The following table contains calculated mean nearest-neighbour distance and density of states near the Fermi level for 20 crystals of three elements. The calculations were done with PBE in GPAW.

```
crystal	mean nearest-neighbour distance (Å)	DOS within 0.2 eV of the Fermi level (states/eV per atom)
Si2Ge3Pb (P3m1)	2.4814	0.14
Al4CuRu (R-3m)	2.5246	0.38
HfWN (Cmmm)	2.1089	0.66
TiAl2Co (P4/mmm)	2.5629	0.79
Ta3NbP4 (Pm)	2.4980	0.40
CsHgCl3 (cubic perovskite)	2.9227	0.06
KMnP (P4/nmm)	2.6161	0.74
Ba3La2Bi3 (P-4m2)	3.5085	1.22
CdCu2Sn (P-6m2)	2.6123	0.47
TiNb3Co4 (P4/mmm)	2.6226	0.87
Ti2SnC (P6_3/mmc)	2.3496	0.47
ZrNb3Si4 (Pm)	2.5369	0.56
HfPtSi2 (Pmc2_1)	2.5688	0.49
Fe4Ni2Cu (R-3m)	2.4143	1.02
In3PN2 (P3m1)	2.2420	0.12
In2Ag3Sn2 (C2/m)	2.9523	0.35
WSiC2 (R3m)	1.9405	0.40
BaCaSi4 (P-3m1)	2.6769	0.25
CoAuGe2 (Pmn2_1)	2.4484	0.43
Cr6AlSi (Pm-3)	2.3138	0.73
```

The smallest mean nearest-neighbour distance in this set is that of WSiC2 (1.9405 Å), and the largest is that of Ba3La2Bi3 (3.5085 Å). The mean nearest-neighbour distances show no clear dependence on the densities of states near the Fermi level in this table.